### Crystals that contain sulfur, calculated density, isotopically pure lattice thermal conductivity at 300 K, maximum zone-centre phonon frequency without LO shift and band gap

Calculated density, isotopically pure lattice thermal conductivity at 300 K, maximum zone-centre phonon frequency without LO shift and band gap for 6 crystals that contain sulfur. Method PBEsol, program unnamed.

```
crystal             density (g/cm³)  lattice thermal conductivity at 300 K, single isotopes (W/(m K))  max. phonon at Γ, no LO shift (cm⁻¹)  band gap (eV)
Zn2Cd2TeS3 (P3m1)               5.0                                                              2.05                                 320.6           0.00
YCuS2 (Pnma)                    4.6                                                              3.46                                 374.3           0.94
Zn5TeSeS3 (R3m)                 4.9                                                              9.42                                 327.4           0.22
Cu2GeS3 (Imm2)                  4.6                                                              9.61                                 386.0           0.00
Mg2Zn2CdS5 (I-4m2)              3.5                                                             10.22                                 389.4           2.04
ZnS (zinc blende)               4.2                                                             47.97                                 278.7           2.09
```

Where the density is higher, the isotopically pure lattice thermal conductivity at 300 K is mostly lower. Zn5TeSeS3 and YCuS2 go against the trend. Density: 4.9 g/cm³ and 4.6 g/cm³. Isotopically pure lattice thermal conductivity at 300 K: 9.42 W/(m K) and 3.46 W/(m K), so the isotopically pure lattice thermal conductivity at 300 K of Zn5TeSeS3 is higher. Range of density: from 3.5 g/cm³ for Mg2Zn2CdS5 to 5.0 g/cm³ for Zn2Cd2TeS3.